**The Fermi velocity, mean nearest-neighbour distance and density of states near the Fermi level of crystals of three elements from calculation**

The table lists the Fermi velocity, mean nearest-neighbour distance and density of states near the Fermi level of 12 crystals of three elements. I calculated all values with LDA in Quantum ESPRESSO.

```
crystal     structure  mean Fermi velocity (×10⁵ m/s)  mean nearest-neighbour distance (Å)  DOS within 0.2 eV of the Fermi level (states/eV per atom)
TaPtSi   half-Heusler                           2.653                                2.557                                                       1.16
NbGaNi2       Heusler                           3.387                                2.536                                                       0.58
Ti2PtW         P4/mmm                           4.045                                2.681                                                       0.60
HfCrMo2          P2/m                           4.636                                2.627                                                       0.80
InCuPt2        P4/mmm                           6.264                                2.726                                                       0.24
TaNbSi2          Pmmm                           7.383                                2.564                                                       0.47
Au2BiSb        P4/mmm                           8.786                                2.797                                                       0.49
InAuPd2       Heusler                           9.228                                2.741                                                       0.37
LiIn2Rh       Heusler                           9.389                                2.745                                                       0.35
SnPbBi2           R3m                           9.942                                3.131                                                       0.53
In2AgAu          Cmmm                          10.465                                2.765                                                       0.29
LiCu2Si       Heusler                          10.949                                2.426                                                       0.21
```

Where the Fermi velocity is higher, the density of states near the Fermi level is mostly lower. Against this trend, SnPbBi2 has a density of states near the Fermi level of 0.53 states/eV per atom, which is higher than the 0.24 states/eV per atom of InCuPt2, although its Fermi velocity of 9.942 ×10⁵ m/s is higher than the 6.264 ×10⁵ m/s of InCuPt2. In this set, TaPtSi has the highest density of states near the Fermi level and LiCu2Si the lowest density of states near the Fermi level, with values of 1.16 states/eV per atom and 0.21 states/eV per atom.